**A table of band gap and electron affinity for films with (10-10) faces that contain antimony**

Take 14 films with (10-10) faces that contain antimony. Their band gap and electron affinity were worked out with PBEsol in GPAW, and that is what the table shows.

| crystal | crystal structure | film | band gap (eV) | electron affinity (eV) |
|---|---|---|---|---|
| K2Sn2SbAs(10-10) | – | 7 Å, Sb at the surface | 0.3 | 3.04 |
| AlSb(10-10) | wurtzite | 15.1 Å | 1.0 | 3.74 |
| In3BiSb2(10-10) | – | 12 Å, Bi at the surface | 0.4 | 3.76 |
| Al6SbAs5(10-10) | P31m | 12.2 Å | 1.3 | 3.96 |
| Ga6SbAs5(10-10) | P31m | 12.1 Å | 1.0 | 3.98 |
| InSb(10-10) | – | 12 Å, Sb at the surface | 0.6 | 4.00 |
| Al2Ga3InSb6(10-10) | P31m | 19.7 Å | 0.6 | 4.01 |
| GaSb(10-10) | wurtzite | 7.5 Å | 0.5 | 4.09 |
| NaSnSb(10-10) | P6_3mc | 3.7 Å | 0.5 | 4.10 |
| LiSbTe2(10-10) | P-3m1 | 14.8 Å | 0.8 | 4.17 |
| Ga3Sb2As(10-10) | – | 11 Å, As at the surface | 0.6 | 4.22 |
| In3Sb2As(10-10) | – | 12 Å, As at the surface | 0.5 | 4.31 |
| Al3In3SbAs3P2(10-10) | P31m | 6.2 Å | 0.8 | 4.48 |
| In3Sb2P(10-10) | – | 12 Å, P at the surface | 0.4 | 4.55 |

Of all the crystals here, the electron affinity is largest for In3Sb2P(10-10) (4.55 eV) and smallest for K2Sn2SbAs(10-10) (3.04 eV). If you try to line up the band gaps against the electron affinities, no clear pattern comes out for these crystals.